The Poisson's ratio and volume per atom in this table belong to 9 crystals of two elements and result from calculations with r2SCAN+D3(BJ)-ATM in the unnamed code. The mean atomic mass is not a result of the calculations. It follows directly from the formula.

\begin{tabular}{lrrrr}
\hline
crystal & structure & mean atomic mass (u) & Poisson's ratio & volume per atom (Å³) \\
\hline
ZnCl2 & R-3m & 45 & 0.29 & 21.25 \\
RuSe2 & Pa-3 & 86 & 0.22 & 17.57 \\
RuSe2 & P6\_3/mmc & 86 & 0.32 & 20.49 \\
InSe & rock salt & 97 & 0.38 & 24.82 \\
CdCl2 & R-3m & 61 & 0.29 & 25.03 \\
GaSe & P6\_3/mmc & 74 & 0.24 & 24.77 \\
MgCl2 & R-3m & 32 & 0.25 & 22.27 \\
InSe & P6\_3/mmc & 97 & 0.27 & 29.87 \\
InSe & P-6m2 & 97 & 0.26 & 29.75 \\
\hline
\end{tabular}

InSe (rock salt) has the highest Poisson's ratio in the table, 0.38, and RuSe2 (Pa-3) has the lowest, 0.22. This set of crystals shows no clear link between mean atomic mass and Poisson's ratio.